# Point defects in crystals that contain sulfur compared by gap between filled and empty levels and maximum atomic spin moment

The following values of the gap between filled and empty levels and maximum atomic spin moment refer to 11 point defects in crystals that contain sulfur and were obtained from SCAN calculations performed with VASP 6.6.1. The crystal structures had been relaxed with PBEsol before these calculations were performed.

```
crystal     crystal structure                                           defect  gap between filled and empty levels (eV)  max. spin moment of an atom (μB)
MnCr2S4                spinel              Cr-on-Mn antisite, cell of 28 atoms                                     0.000                               4.2
Cu2ZnSnS4                 I-4  25% Mn, −0.8% biaxial strain in the (001) plane                                     0.000                               4.1
Cr2S3                     R-3                 B interstitial, cell of 31 atoms                                     0.054                               2.9
K3NaS2O8                P-3m1                      S vacancy, cell of 27 atoms                                     2.217                               1.4
Be3CdSe3S                 R3m                     Cd vacancy, cell of 31 atoms                                     0.000                               0.3
SnPS3                       –                                    25% Tl, sheet                                     0.234                               0.2
Al2CS                    P3m1                       Sn-doped, cell of 36 atoms                                     0.250                               0.2
MoTeS                       –                                   14.3% P, sheet                                     0.330                               0.2
NbCu3Se2S2               Cmm2                     Nb vacancy, cell of 31 atoms                                     0.000                               0.2
Ga4Se3S                     –                Cd-doped, sheet, cell of 32 atoms                                     0.307                               0.1
Pb2SeS                 P4/nmm              Pb-on-Se antisite, cell of 32 atoms                                     0.000                               0.0
```

For this set of crystals, knowing the gap between filled and empty levels gives little indication of the maximum atomic spin moment.